For 9 crystals of space group Amm2, the band gap and effective electron mass were calculated in GPAW 26.7.0 at the PW91 level and are listed below. Relaxation of the crystal structures had been carried out with PBE beforehand. Unlike the other columns, the mean atomic mass is taken from the formula rather than calculated.

| crystal | band gap (eV) | mean atomic mass (u) | electron mass (mₑ) |
|---|---|---|---|
| ZrGeO3 | 2.533 | 42.37 | 0.604 |
| GeSiO3 | 2.803 | 29.74 | 0.574 |
| KLaHf2O6 | 3.546 | 63.10 | 0.787 |
| Na4SeS | 1.357 | 33.83 | 0.232 |
| Mg2Zn2SeS3 | 2.074 | 44.32 | 0.195 |
| HfGeO3 | 2.535 | 59.82 | 0.578 |
| CsNa2S3 | 1.245 | 45.84 | 0.507 |
| GeSnO3 | 1.018 | 47.87 | 0.357 |
| Ag4SeS | 0.695 | 90.42 | 0.277 |

By and large, band gap increases along with effective electron mass across these crystals. Against the tendency, GeSnO3 shows a larger effective electron mass than Mg2Zn2SeS3 (0.357 mₑ vs. 0.195 mₑ), while its band gap is smaller (1.018 eV vs. 2.074 eV).